## Calculated ionisation energy, minimum direct gap and electron affinity for films that contain strontium

Here I have collected ionisation energy, minimum direct gap and electron affinity for 11 films that contain strontium. All values were calculated with HSE06@PBE, using GPAW 26.7.0. All structures had first been relaxed using PBE.

| crystal | crystal structure | film | ionisation energy (eV) | minimum direct gap (eV) | electron affinity (eV) |
|---|---|---|---|---|---|
| SrCdGeTe4(100) | – | 13 Å, Te at the surface | 5.770 | 1.1 | 4.66 |
| Sr3Cd3Ge3Te8Se4(100) | – | 13 Å, Se at the surface | 5.771 | 1.3 | 4.51 |
| SrPbTe2(11-20) | R-3m | 7.1 Å | 4.401 | 1.1 | 3.32 |
| SrCd2P2(0001) | P-3m1 | 14.6 Å | 4.624 | 1.4 | 3.24 |
| SrAgSeF(100) | P4/nmm | 10.5 Å | 4.461 | 1.6 | 2.90 |
| SrZnPF(100) | – | 8 Å, Zn at the surface | 4.379 | 2.0 | 2.38 |
| SrH2(111) | fluorite | 13.5 Å | 4.683 | 3.8 | 2.34 |
| Sr2IBrCl2(11-20) | R3m | 4.8 Å | 7.062 | 5.1 | 1.99 |
| SrClF(100) | P4/nmm | 10.4 Å | 7.612 | 6.4 | 1.19 |
| SrCa2F6(110) | Immm | 13.0 Å | 9.666 | 8.5 | 1.15 |
| BaSrF4(100) | Pmn2_1 | 6.0 Å | 8.960 | 7.8 | 1.11 |

- There is a tendency for the electron affinity to go down as the minimum direct gap goes up, with some exceptions.
- Compare Sr3Cd3Ge3Te8Se4(100) and SrPbTe2(11-20): minimum direct gap 1.3 eV and 1.1 eV, electron affinity 4.51 eV and 3.32 eV. Here the crystal with the larger minimum direct gap has the larger electron affinity, against the trend.
- The electron affinity is largest for SrCdGeTe4(100), with 4.66 eV, and smallest for BaSrF4(100), with 1.11 eV.